### A table of maximum zone-centre phonon frequency without LO shift and density for crystals of space group P4/mmm that contain oxygen

For 10 crystals of space group P4/mmm that contain oxygen, the maximum zone-centre phonon frequency without LO shift and density were computed with MACE-MPA-0 in MACE 0.3.16, and the results appear in the table. The average atomic mass came from the formula alone, not from the calculations.

```
crystal     max. phonon at Γ, no LO shift (cm⁻¹)  mean atomic mass (u)  density (g/cm³)
LaTi2CuO6                                    776                    39             5.50
ZrCd2SnO6                                    758                    53             6.42
La2YScO6                                     754                    51             5.67
ZrTiGe2O6                                    747                    38             4.73
LaNbPb2O6                                    745                    74             7.53
Ca2HfNbO6                                    737                    45             5.49
ZnIn2GeO6                                    691                    46             6.78
Ir2Pb2O5                                     688                    98            11.59
Ba3ZrRu2O9                                   656                    57             6.65
KNb2AlO6                                     619                    35             4.33
```

The maximum zone-centre phonon frequencies without LO shift did not follow the densities in any evident way. The highest maximum zone-centre phonon frequency without LO shift belonged to LaTi2CuO6 (776 cm⁻¹), the lowest to KNb2AlO6 (619 cm⁻¹).

The calculations left open whether all of these crystals could be made. A few existed only as predictions on paper.